# Films with (010) faces compared by surface energy and mean nearest-neighbour distance

What follows is a table of surface energy and mean nearest-neighbour distance for 12 films with (010) faces, all of it calculated with MACE-MPA-0 in MACE.

| crystal | crystal structure | film | surface energy (J/m²) | mean nearest-neighbour distance (Å) |
|---|---|---|---|---|
| KLaC2O6(010) | C2/m | 10.1 Å | 0.78 | 1.547 |
| CaO2(010) | C2/c | 7.1 Å | 1.41 | 1.771 |
| Al2O3(010) | Pbcn | 9.6 Å | 1.94 | 1.846 |
| MgTiCu2O4(010) | C2/m | 4.6 Å | 1.07 | 1.854 |
| Cs2CuAgO2(010) | C2/m | 11.8 Å | 0.18 | 2.214 |
| TaFeP(010) | Pnma | 5.3 Å | 2.52 | 2.324 |
| PdPtSi2(010) | Pmc2_1 | 5.9 Å | 1.70 | 2.371 |
| Pt2SiGe(010) | P2_1/m | 3.6 Å | 0.88 | 2.427 |
| Ti5Nb(010) | Cm | 4.3 Å | 1.80 | 2.646 |
| TaWMo2(010) | Cmm2 | 4.6 Å | 2.72 | 2.663 |
| W2Mo(010) | Cmmm | 4.8 Å | 3.73 | 2.664 |
| WMo(010) | Cmmm | 6.8 Å | 3.05 | 2.721 |

Of all the crystals in the table, W2Mo(010) has the highest surface energy, 3.73 J/m². The lowest surface energy, 0.18 J/m², belongs to Cs2CuAgO2(010). The surface energy and the mean nearest-neighbour distance largely move in step: the higher the one, the larger the other, as a rule. Al2O3(010) and Pt2SiGe(010) break the pattern. With 1.94 J/m², Al2O3(010) has the higher surface energy (against 0.88 J/m² for Pt2SiGe(010)), while its mean nearest-neighbour distance of 1.846 Å is smaller than the 2.427 Å of Pt2SiGe(010). On average, the surface energy is 3.17 J/m² for the 3 crystals that contain molybdenum and 1.36 J/m² for the rest.